We report the bulk modulus and density of 20 crystals that contain bismuth. The values were obtained from r2SCAN calculations in the unnamed plane-wave code.

```
crystal,bulk modulus (GPa),density (g/cm³)
Li4Mg3Bi (Im-3m),29,3.170
Ba3Na3BiP2 (P-6),32,4.416
Ca4BiSbO (I4mm),47,4.609
Al2GaBiAs2 (P3m1),60,5.185
Li2In4Bi2SeS3 (C2),36,5.271
LiIn2BiSeS (Imm2),35,5.371
Li2In4Bi2Se3S (C2),34,5.466
LiMgBi (P4/nmm),37,5.757
AlCdBiTe (R3m),42,5.886
In2AgBiSe2 (I-4m2),44,6.206
Mg2BiSb3O12 (Cmm2),174,6.494
KBiO2 (R-3m),76,6.675
BiSb7 (R3m),33,6.769
Y2BiSb (P4/mmm),61,6.872
MgBiSbO6 (P4_2nm),162,6.960
LiBi (P4/mmm),38,7.505
MgBi2O6 (P4_2/mnm),141,7.809
InBi2N3 (P-3m1),148,10.323
Y3ScPt4Bi4 (P-43m),100,10.874
YSc3Pt4Bi4 (P-43m),106,10.902
```

Mg2BiSb3O12 shows the highest bulk modulus, 174 GPa. At the other end, Li4Mg3Bi has the lowest bulk modulus, 29 GPa. In most cases, the crystals with the higher density also have the higher bulk modulus. The tendency does not hold for BiSb7 and Al2GaBiAs2. Although BiSb7 has a higher density, 6.769 g/cm³ compared with 5.185 g/cm³, its bulk modulus of 33 GPa is lower than the 60 GPa of Al2GaBiAs2.